**Crystals of space group P2/m: effective electron mass, band gap and effective hole mass**

The table lists the effective electron mass, band gap and effective hole mass of 11 crystals of space group P2/m, calculated with PBEsol in Quantum ESPRESSO 7.5. Unlike the other columns, the mean atomic mass is fixed by the formula.

```
crystal	mean atomic mass (u)	electron mass (mₑ)	band gap (eV)	hole mass (mₑ)
Li7AgO4	18.4	0.7	2.17	2.36
Cd4SiGeO8	48.5	0.2	0.81	2.10
Ti3GeO8	28.7	0.8	1.59	1.96
LaScO3	46.4	1.3	2.78	1.57
La4S3O3	70.0	0.7	1.13	0.61
Sc3Ga2InN6	39.4	0.3	1.18	0.60
YAl2GaN4	33.6	0.3	0.75	0.52
CaY2Se4	76.3	0.4	0.99	0.51
YSc4InN6	39.0	0.2	0.44	0.41
YSc2GaN4	38.1	0.2	0.41	0.32
YSc2Al3N6	28.7	0.3	0.67	0.30
```

Of all entries, Li7AgO4 has the largest effective hole mass, at 2.36 mₑ, while YSc2Al3N6 has the smallest, at 0.30 mₑ. The band gap mostly rises with the effective hole mass: a larger effective hole mass tends to come with a larger band gap. Cd4SiGeO8 goes against this: its effective hole mass is larger than that of Sc3Ga2InN6 (2.10 mₑ against 0.60 mₑ), yet its band gap is smaller (0.81 eV against 1.18 eV). The 5 crystals that contain oxygen have a mean effective hole mass of 1.72 mₑ, the others one of 0.44 mₑ.